## Table of mean nearest-neighbour distance, density and formation energy for crystals that contain lanthanum

I calculated the mean nearest-neighbour distance, density and formation energy of 10 crystals that contain lanthanum with PBE in VASP, and the table below lists the results. Unlike the other columns, the mean atomic mass needs no calculation, since the formula fixes it.

```
crystal       structure  mean nearest-neighbour distance (Å)  density (g/cm³)  formation energy (eV/atom)  mean atomic mass (u)
LaLuMgO4           I4mm                               2.0649            7.411                     −3.0736                  57.5
KLaZrTiO6          P2/m                               2.1354            5.163                     −3.1002                  41.3
Ba2LaNbO6          Amm2                               2.1586            5.428                     −2.9470                  60.2
La3Sn2N3O4         Immm                               2.2170            7.059                     −1.6615                  63.3
LaSn2PbO6           R32                               2.2177            7.649                     −1.8562                  68.0
LaNbPb2O6        P4/mmm                               2.2675            7.447                     −1.9321                  74.2
La2TeSO2           Aem2                               2.4374            5.997                     −2.5336                  78.2
La2Ni5Cu5          Amm2                               2.5524            8.168                     −0.2591                  74.1
LaIr3Si2         P6/mmm                               2.5993           12.524                     −0.9361                 128.6
La2Al4Ag3Au3       Amm2                               2.7944            8.847                     −0.5311                 108.4
```

Where the mean nearest-neighbour distance is larger, the mean atomic mass tends to be higher too, with some exceptions. KLaZrTiO6 does not fit this: its mean nearest-neighbour distance is larger than that of LaLuMgO4 (2.1354 Å against 2.0649 Å), yet its mean atomic mass is lower (41.3 u against 57.5 u). With PBE, volumes usually come out slightly larger than measured, which makes the densities slightly too low.